Calculated gap between filled and empty levels and maximum atomic spin moment of point defects in crystals that contain oxygen

The table lists the gap between filled and empty levels and maximum atomic spin moment of 8 point defects in crystals that contain oxygen, calculated with PBE in SIESTA. Before the calculations, the structures were relaxed using PBEsol.

| crystal | crystal structure | defect | gap between filled and empty levels (eV) | max. spin moment of an atom (μB) |
|---|---|---|---|---|
| NaNbO3 | R-3 | Nb-on-Na antisite, cell of 40 atoms | 0.250 | 1.155 |
| ZrTiO4 | P2/c | Ti vacancy, cell of 35 atoms | 0.087 | 0.709 |
| Al2O3 | R-3c | 8.33% P | 0.618 | 0.561 |
| Mg2GeSnO6 | R3 | Ge vacancy, cell of 39 atoms | 0.000 | 0.544 |
| Sc2Si2O7 | C2/m | Sc vacancy, cell of 32 atoms | 0.075 | 0.474 |
| ZnIn2O4 | spinel | In vacancy, cell of 27 atoms | 0.000 | 0.429 |
| Mg4ZnO5 | R-3m | Ag-doped, cell of 40 atoms | 0.000 | 0.392 |
| ZnBe3O4 | I-42m | Li-doped, +0.5% biaxial strain in the (001) plane, cell of 40 atoms | 0.000 | 0.142 |

The gap between filled and empty levels and the maximum atomic spin moment tend to increase together: crystals with a larger gap between filled and empty levels mostly have a larger maximum atomic spin moment. Al2O3 with 8.33% P has a larger gap between filled and empty levels than the Nb-on-Na antisite in NaNbO3 (0.618 eV against 0.250 eV), but its maximum atomic spin moment is smaller (0.561 μB against 1.155 μB).